The volume per atom, maximum zone-centre phonon frequency without LO shift, maximum atomic spin moment and effective hole mass in this table belong to 6 crystals of three elements and result from calculations with rVV10 in the unnamed code.

<table>
<tr><th>crystal</th><th>structure</th><th>volume per atom (Å³)</th><th>max. phonon at Γ, no LO shift (cm⁻¹)</th><th>max. spin moment of an atom (μB)</th><th>hole mass (mₑ)</th></tr>
<tr><td>Na2ReCl6</td><td>R-3</td><td>24.22</td><td>331.6</td><td>1.786</td><td>1.84</td></tr>
<tr><td>Ag2ReCl6</td><td>R-3</td><td>23.34</td><td>327.8</td><td>1.741</td><td>1.71</td></tr>
<tr><td>CdNiCl4</td><td>C2/m</td><td>22.53</td><td>241.8</td><td>1.495</td><td>1.41</td></tr>
<tr><td>MnZnCl4</td><td>C2/m</td><td>22.20</td><td>245.6</td><td>4.351</td><td>1.55</td></tr>
<tr><td>Cu2ReCl6</td><td>R-3</td><td>21.87</td><td>322.3</td><td>1.665</td><td>1.90</td></tr>
<tr><td>Li2ReCl6</td><td>R-3</td><td>21.38</td><td>334.9</td><td>1.772</td><td>2.13</td></tr>
</table>

- Of all entries, Li2ReCl6 shows the largest effective hole mass (2.13 mₑ) and CdNiCl4 the smallest (1.41 mₑ).
- As the maximum zone-centre phonon frequency without LO shift rises, the effective hole mass tends to rise too.
- The tendency breaks for Na2ReCl6 and Cu2ReCl6. With 331.6 cm⁻¹ against 322.3 cm⁻¹, the maximum zone-centre phonon frequency without LO shift of Na2ReCl6 is higher, yet its effective hole mass (1.84 mₑ) is smaller than that of Cu2ReCl6 (1.90 mₑ).